## Computed band gaps of crystals that contain gallium

The following table collects the calculated band gaps of 14 crystals that contain gallium. The calculations were carried out in VASP at the r2SCANh level. All calculations use structures relaxed beforehand with r2SCAN. The mean atomic mass is determined by the formula alone and requires no calculation.

| crystal | structure | mean atomic mass (u) | band gap (eV) |
|---|---|---|---|
| InGaZnO4 | R3m | 45 | 2.7 |
| Ga2CuPS2 | I-4m2 | 50 | 1.5 |
| AlGaIn4As6 | Cm | 84 | 0.9 |
| AlGa4InSb6 | P3m1 | 96 | 0.6 |
| GaAlN2 | P3m1 | 31 | 3.8 |
| Ga3BP2N2 | P-4m2 | 39 | 1.1 |
| GaAlN2 | I-42d | 31 | 4.1 |
| Al5GaSb2As4 | Cm | 62 | 1.8 |
| AlGaIn3As4P | Cm | 77 | 1.2 |
| Sc4Ga2Ge3O15 | Cc | 32 | 5.3 |
| Ga3Os | P4_2/mnm | 100 | 1.4 |
| AlGaIn2Sb4 | R3m | 102 | 0.5 |
| Ga2Ru | Fddd | 80 | 0.7 |
| GaIn5As6 | Cm | 91 | 0.5 |

The 3 crystals that contain nitrogen have a mean band gap of 3.0 eV. For the remaining crystals the mean is 1.6 eV. A higher mean atomic mass goes, as a rule, with a smaller band gap. The tendency does not hold for Ga3Os and Ga2Ru. With a mean atomic mass of 100 u, Ga3Os exceeds Ga2Ru (80 u), but the band gap of Ga3Os, 1.4 eV, is larger than that of Ga2Ru, 0.7 eV.

The calculations do not show which of these crystals can actually be prepared. Some have been described only theoretically.